## C-axis product of resistivity and mean free path, lattice parameter c and formation energy of crystals of the NiAs type

The table lists the c-axis product of resistivity and mean free path, lattice parameter c and formation energy of 8 crystals of the NiAs type, calculated with PBEsol in the unnamed plane-wave code.

```
crystal  c-axis product of resistivity and mean free path (×10⁻¹⁶ Ω m²)  c (Å)  formation energy (eV/atom)
NbS                                                               7.652   6.60                       −1.12
NbRh                                                              7.823   5.35                       −0.03
PdSb                                                             10.356   5.57                       −0.45
NiSn                                                             14.131   5.01                       −0.30
PdSn                                                             14.160   5.49                       −0.55
NbN                                                              16.079   5.51                       −1.32
PtSn                                                             16.216   5.43                       −0.60
NbCu                                                             24.782   4.66                        0.58
```

The formation energy ranges from −1.32 eV/atom for NbN to 0.58 eV/atom for NbCu. There is a tendency for the formation energy to be lower when the lattice parameter c is larger. The tendency does not hold for PdSb and PtSn. Although PdSb has a larger lattice parameter c (5.57 Å against 5.43 Å), its formation energy of −0.45 eV/atom is higher than the −0.60 eV/atom of PtSn.